This table contains 18 point defects in crystals that contain selenium. For each, the distance to the site's neighbours and change in volume per atom were calculated with rev-vdW-DF2 in VASP.

```
crystal     crystal structure                                                              defect  mean distance to neighbours (Å)  change in volume (%)
WMoTeSe3                 P3m1                                          Br-doped, cell of 24 atoms                           2.6394                 -0.93
WMo3Te4Se4                 Pm                                                            12.5% As                           2.5734                 -1.78
W4TeSe4S3                P3m1                                          As-doped, cell of 36 atoms                           2.5492                 -0.27
MoTeSe                  P-6m2                                                              25% As                           2.5659                 -1.77
ZrSe2               CdI2 type                                          Te-doped, cell of 27 atoms                           2.7868                  1.35
GeSe2               CdI2 type                                          Cr-doped, cell of 27 atoms                           2.4943                 -3.57
TaMoSeS3                 P3m1                                                            8.33% As                           2.6206                  0.52
WMo3Se8                 P-6m2                                          In-doped, cell of 36 atoms                           2.7519                  2.05
W2Se3S                   P3m1                                                            12.5% Fe                           2.4627                 -0.40
WMoSe4                   Pmmn                                                            6.25% Bi                           2.8752                  2.28
SnSeS                    P3m1                                                               20% P                           2.4956                 -1.93
SnSe2               CdI2 type  Hf-doped, −1% biaxial strain in the (0001) plane, cell of 27 atoms                           2.6925                  0.24
GeSb2Se4                  R3m                                                              25% Ti                           2.6733                 -3.32
ZrHfTa2Se8               P2/m                                                            6.25% As                           2.6274                 -0.40
TaMoSe4                 P-6m2                                          In-doped, cell of 24 atoms                           2.7174                  3.27
Sn4SeS7                    Cm                                                            7.14% As                           2.7510                 -1.03
TiSe2               CdI2 type                                          La-doped, cell of 27 atoms                           2.9009                  5.67
Hf3SeS5                  P3m1                                          Zr-doped, cell of 36 atoms                           2.6189                  0.10
```

The distance to the site's neighbours ranges from 2.4627 Å for W2Se3S with 12.5% Fe to 2.9009 Å for La-doped TiSe2. Ordering the crystals by distance to the site's neighbours shows that the change in volume per atom is generally larger where the distance to the site's neighbours is larger. GeSb2Se4 with 25% Ti and As-doped W4TeSe4S3 depart from this tendency. The distance to the site's neighbours of GeSb2Se4 with 25% Ti is larger (2.6733 Å against 2.5492 Å), but its change in volume per atom is smaller (-3.32 % against -0.27 %).